How point defects in crystals that contain aluminium differ in density of states near the Fermi level and maximum shift of a host atom

Collected below are 19 point defects in crystals that contain aluminium and their density of states near the Fermi level and maximum shift of a host atom, each value the result of an r2SCAN calculation in the unnamed code.

| crystal | crystal structure | defect | DOS within 0.4 eV of the Fermi level (states/eV per atom) | max. shift of a host atom (Å) |
|---|---|---|---|---|
| Al3In | I4/mmm | In vacancy, cell of 35 atoms | 0.427 | 0.141 |
| Sr2AlMoO6 | Fm-3m | Sr vacancy, cell of 39 atoms | 0.261 | 0.070 |
| ScAl | R-3m | Sc-on-Al antisite, +4.5% biaxial strain in the (111) plane, cell of 32 atoms | 0.631 | 0.128 |
| Al10WMo | P312 | Al vacancy (site 4 of 5), cell of 35 atoms | 0.260 | 0.123 |
| Al13Os4 | C2/m | Al vacancy (site 2 of 7), cell of 33 atoms | 0.259 | 1.033 |
| TiAl5Co | P4/mmm | Ti vacancy, cell of 27 atoms | 0.363 | 0.038 |
| Ti2Al2NiCu2Ir | P-4m2 | Al-on-Ir antisite, cell of 32 atoms | 0.460 | 0.072 |
| NbAl10Mo | R-3 | Mo-on-Nb antisite, cell of 48 atoms | 0.202 | 0.026 |
| Ti3Ta3Al2C4 | P3m1 | Al vacancy (next to 6 Al and 6 Ti), cell of 47 atoms | 0.404 | 0.077 |
| Al6CoRh2Ru3 | Cmmm | Ru vacancy (site 1 of 2), cell of 35 atoms | 0.398 | 0.031 |
| TiAl6Mo | C2/m | O interstitial, cell of 25 atoms | 0.302 | 0.198 |
| AlCuAg | Imm2 | Cu vacancy, cell of 26 atoms | 0.230 | 0.237 |
| CaAl2Ni3 | P6/mmm | Al-on-Ni antisite, cell of 36 atoms | 0.453 | 0.136 |
| ThAl8Pd4 | I4/mmm | Al vacancy (10-fold site), cell of 25 atoms | 0.336 | 0.125 |
| Al4Cu9 | P-43m | Cu vacancy (site 4 of 6), cell of 51 atoms | 0.202 | 0.241 |
| Al5GaAs3N3 | P3m1 | Al-on-As antisite (next to 1 Al and 3 Ga), cell of 48 atoms | 0.069 | 0.200 |
| ThAlRh | P-62m | Th vacancy, cell of 26 atoms | 0.675 | 0.160 |
| Al3Ni | Cmmm | Al vacancy (next to 8 Al and 4 Ni), cell of 47 atoms | 0.381 | 1.545 |
| AlInSbN | P3m1 | In-on-Sb antisite, cell of 36 atoms | 0.175 | 0.098 |

Knowing the density of states near the Fermi level of a crystal here says little about its maximum shift of a host atom. On average, the maximum shift of a host atom comes to 0.584 Å for the 3 crystals that contain nickel, and to 0.183 Å for the rest.